## Density, Fermi velocity and mean nearest-neighbour distance: values for crystals of space group I-4m2

This table collects calculated density, Fermi velocity and mean nearest-neighbour distance for 7 crystals of space group I-4m2. All values come from PBE calculations carried out in SIESTA 5.4.2.

| crystal | density (g/cm³) | mean Fermi velocity (×10⁵ m/s) | mean nearest-neighbour distance (Å) |
|---|---|---|---|
| GaSi | 4.663 | 11.089 | 2.619 |
| SiPb | 7.765 | 11.441 | 2.927 |
| InPb | 8.549 | 9.848 | 3.190 |
| GePb | 8.612 | 11.211 | 3.003 |
| TiCuAgRu | 9.100 | 2.986 | 2.583 |
| AlCu2Pt | 10.826 | 7.951 | 2.652 |
| Cu2AgIr | 12.500 | 2.587 | 2.666 |

In this table the highest density belongs to Cu2AgIr (12.500 g/cm³) and the lowest to GaSi (4.663 g/cm³). The density and the Fermi velocity broadly move in opposite directions: where the former is higher, the latter is usually lower. The tendency does not hold for SiPb and GaSi. With a density of 7.765 g/cm³, SiPb exceeds GaSi (4.663 g/cm³), while its Fermi velocity of 11.441 ×10⁵ m/s is higher than the 11.089 ×10⁵ m/s of GaSi. Averaged over the 3 crystals that contain copper, the density is 10.809 g/cm³. The remaining crystals average 7.397 g/cm³.